**Surface energy and work function of films that contain tantalum: calculated values**

We consider 10 films that contain tantalum. For each of them, surface energy and work function were calculated with PBE, using GPAW 26.7.0.

```
crystal         crystal structure    film  surface energy (J/m²)  work function (eV)
Ta2NbTe6(010)                  Cm   5.4 Å                   0.46                 5.1
TaNi2(110)                 I4/mmm   6.7 Å                   2.11                 4.6
TaMo(010)                    Cmmm  11.7 Å                   2.54                 4.6
TiTaRe2(110)              Heusler   4.5 Å                   2.90                 4.6
TaMo5(010)                   Cmmm  20.2 Å                   2.85                 4.5
TaCoSb(110)          half-Heusler   6.3 Å                   1.15                 4.5
TiTaAl3Ag(010)               Amm2   8.0 Å                   1.68                 4.1
TaW(100)                     Cmmm   8.1 Å                   3.37                 4.0
TiTa3NbC5(010)               Imm2   6.7 Å                   1.54                 3.5
Ta2NbC3(110)               I4/mmm   4.5 Å                   1.70                 3.3
```

Plotting the surface energy against the work function would give a scattered picture. In this table the two show no clear connection. Look at the column for the work function. Its largest entry, 5.1 eV, is that of Ta2NbTe6(010). Its smallest entry, 3.3 eV, is that of Ta2NbC3(110).